Table of formation energy, shear modulus, volume per atom and bulk modulus for crystals of three elements

Calculations with PET-OMAD-S in UPET 0.3.1 give the formation energy, shear modulus, volume per atom and bulk modulus listed below for 10 crystals of three elements.

| crystal | structure | formation energy (eV/atom) | shear modulus (GPa) | volume per atom (Å³) | bulk modulus (GPa) |
|---|---|---|---|---|---|
| Zr2TiNb3 | P-6m2 | 0.169 | 12.62 | 18.725 | 126.17 |
| Ca6InAu | C2/m | -0.277 | 13.00 | 32.694 | 23.62 |
| CdPb3S4 | R-3m | -0.542 | 23.52 | 24.082 | 59.52 |
| GaIn4P5 | Imm2 | -0.233 | 32.15 | 24.275 | 66.57 |
| Si2Ge3Sn | Cm | 0.053 | 33.32 | 23.429 | 65.27 |
| MgZnCu6 | P4/mmm | -0.056 | 49.82 | 12.256 | 118.31 |
| Ta2CuRu | I4/mmm | -0.084 | 57.25 | 15.001 | 215.93 |
| B5Sb4As | R3m | 0.320 | 71.54 | 16.973 | 103.03 |
| Zr3CN2 | Immm | -1.679 | 144.89 | 12.098 | 231.92 |
| HfTiN2 | Pmmn | -1.931 | 151.90 | 10.419 | 262.02 |

The highest bulk modulus in the table belongs to HfTiN2, at 262.02 GPa, and the lowest to Ca6InAu, at 23.62 GPa. On the whole, a higher bulk modulus goes together with a smaller volume per atom in this table. The tendency does not hold for every pair. For Zr2TiNb3, the bulk modulus is higher than for MgZnCu6 (126.17 GPa and 118.31 GPa), but the volume per atom is larger (18.725 Å³ and 12.256 Å³).